This table gives calculated values of the surface energy and mean nearest-neighbour distance for 9 films with (10-10) faces that contain indium. All values come from MACE-MPA-0 calculations run in MACE.

```
crystal            crystal structure    film  surface energy (J/m²)  mean nearest-neighbour distance (Å)
ThInNi(10-10)                  P-62m  12.5 Å                  1.204                               2.7965
Sc2In(10-10)                P6_3/mmc   4.3 Å                  1.182                               2.9706
In6PN5(10-10)                   P31m  16.4 Å                  1.107                               2.1833
InCuO2(10-10)                   R-3m   3.9 Å                  1.078                               1.8954
AlInCu2O4(10-10)               P-3m1   5.3 Å                  0.560                               1.8864
AlGaInAs3(10-10)              P6_3mc   3.5 Å                  0.449                               2.4812
In3Sb2As(10-10)                P-3m1  10.6 Å                  0.396                               2.8593
In6Sb3AsP2(10-10)               P31m   6.7 Å                  0.363                               2.6269
GaInBiI(10-10)                P6_3mc   4.4 Å                  0.106                               2.9269
```

In this table, the surface energy and the mean nearest-neighbour distance show no clear relation. With 2.9706 Å, the mean nearest-neighbour distance of Sc2In(10-10) is the largest in this table. The mean nearest-neighbour distance of AlInCu2O4(10-10), 1.8864 Å, is the smallest.